**Maximum atomic spin moments computed for crystals that contain fluorine**

For 6 crystals that contain fluorine, the table reports the maximum atomic spin moments, computed at the r2SCAN level in VASP 6.6.1. The crystal structures were relaxed beforehand with PBE+U. The column of mean atomic mass is computed from composition, not from the calculations.

```
crystal	structure	max. spin moment of an atom (μB)	mean atomic mass (u)
Na4MgNi3F12	Cmmm	1.77	26.02
Co3HgOF6	Cmc2_1	2.73	46.13
CrNiF5	C2/c	2.88	29.38
KMnNiF6	Imma	3.78	29.64
KMn4Ag3F12	Amm2	4.60	40.52
ZrMnTlF7	Cmcm	4.65	48.35
```

As a tendency, the maximum atomic spin moment is larger for crystals whose mean atomic mass is higher. Co3HgOF6 and KMnNiF6 run against the tendency: with a mean atomic mass of 46.13 u against 29.64 u, Co3HgOF6 has the higher mean atomic mass, whereas its maximum atomic spin moment, 2.73 μB against 3.78 μB, is smaller. The mean maximum atomic spin moment is 4.34 μB for the 3 crystals that contain manganese and 2.46 μB for the rest of the table. Values of the maximum atomic spin moment lie between 1.77 μB, for Na4MgNi3F12, and 4.65 μB, for ZrMnTlF7.